## Calculated elastic constant C12, maximum zone-centre phonon frequency without LO shift and mean nearest-neighbour distance of crystals of four elements

Below are 7 crystals of four elements with their elastic constant C12, maximum zone-centre phonon frequency without LO shift and mean nearest-neighbour distance, calculated with PET-OMAD-S using UPET.

| crystal | structure | C12 (GPa) | max. phonon at Γ, no LO shift (cm⁻¹) | mean nearest-neighbour distance (Å) |
|---|---|---|---|---|
| LiAlPI | R3m | 26.53 | 540.0 | 2.41 |
| HfTiVN3 | P-3m1 | 166.02 | 614.8 | 2.12 |
| Ga2InSb2As | I-4m2 | 23.40 | 225.8 | 2.60 |
| Cs2SnPbI6 | P4/m | 15.31 | 109.5 | 3.26 |
| Al2InBSb4 | P3m1 | 36.51 | 514.2 | 2.54 |
| ScAl2GaN4 | P-42m | 140.07 | 693.6 | 1.94 |
| Hg6Te3Se2S | P3m1 | 39.69 | 237.3 | 2.68 |

HfTiVN3 has the highest elastic constant C12 in the table, at 166.02 GPa. Cs2SnPbI6 has the lowest elastic constant C12, at 15.31 GPa. There is a clear tendency here. Where the elastic constant C12 is higher, the maximum zone-centre phonon frequency without LO shift is usually higher too. Hg6Te3Se2S and LiAlPI go against this. Hg6Te3Se2S has the higher elastic constant C12 (39.69 GPa against 26.53 GPa), yet its maximum zone-centre phonon frequency without LO shift is lower (237.3 cm⁻¹ against 540.0 cm⁻¹). Some of these crystals exist only on paper. Whether the others can all be made is not something these calculations show.